Using r2SCAN as implemented in GPAW, the work function and density of states near the Fermi level were calculated for 8 films that contain tin. The results are shown below. The structures were not relaxed with the same method: that step was done earlier with PBE.

```
crystal         crystal structure                     film  work function (eV)  DOS within 0.2 eV of the Fermi level (states/eV per atom)
Ge2Sn(10-11)                P-3m1         10.5 Å, H-capped                4.24                                                        0.0
Li5Sn2(0001)                 R-3m                   19.8 Å                3.60                                                        0.3
CuAg2Sn(010)               P2_1/m                    7.0 Å                4.47                                                        0.4
Y2AlGe2Sn(100)                  –   10 Å, Y at the surface                3.07                                                        0.4
Ge3Sn4(001)                  C2/m                   18.5 Å                4.27                                                        0.5
GaSn(100)                       –  11 Å, Sn at the surface                4.17                                                        0.5
AlGaSn(001)                     –   9 Å, Sn at the surface                4.14                                                        0.5
Ga2SnPb(100)                    –  11 Å, Pb at the surface                4.00                                                        0.5
```

Of the crystals in the table, CuAg2Sn(010) has the largest work function, 4.47 eV, and Y2AlGe2Sn(100) the smallest, 3.07 eV. Comparing the density of states near the Fermi level and the work function column, we find no clear trend between them.